Calculations with r2SCAN+D3(BJ)-ATM in the unnamed plane-wave code supplied the volume per atom, band gap and density shown here for 18 crystals of space group P6_3/mmc.

| crystal | volume per atom (Å³) | band gap (eV) | density (g/cm³) |
|---|---|---|---|
| Ir3W | 14.382 | 0.0 | 21.95 |
| TaC | 12.957 | 0.0 | 12.36 |
| LaGaAu | 23.463 | 0.0 | 9.57 |
| MoN | 9.931 | 0.0 | 9.19 |
| LaZnTl | 25.850 | 0.0 | 8.75 |
| ScZnTl | 19.940 | 0.0 | 8.74 |
| Ru2B3 | 9.299 | 0.0 | 8.38 |
| GaCuO2 | 10.811 | 1.3 | 6.35 |
| LaAgO2 | 19.296 | 3.3 | 6.00 |
| LiNbO2 | 9.426 | 1.9 | 5.81 |
| LaCuO2 | 17.961 | 2.8 | 5.42 |
| InSe | 29.866 | 0.9 | 5.39 |
| GaTe | 30.700 | 0.6 | 5.34 |
| GaSe | 24.772 | 1.5 | 4.98 |
| MoS2 | 18.147 | 1.1 | 4.88 |
| CuScO2 | 12.612 | 2.6 | 4.62 |
| InS | 26.650 | 1.3 | 4.58 |
| LiO | 7.837 | 2.9 | 2.43 |

No clear relation between band gap and volume per atom appears in this table. Crystals that contain oxygen, 6 in all, reach a mean volume per atom of 12.990 Å³. The remaining ones come to 20.496 Å³. At 30.700 Å³, the volume per atom of GaTe is the largest listed. LiO sits at the other end with 7.837 Å³.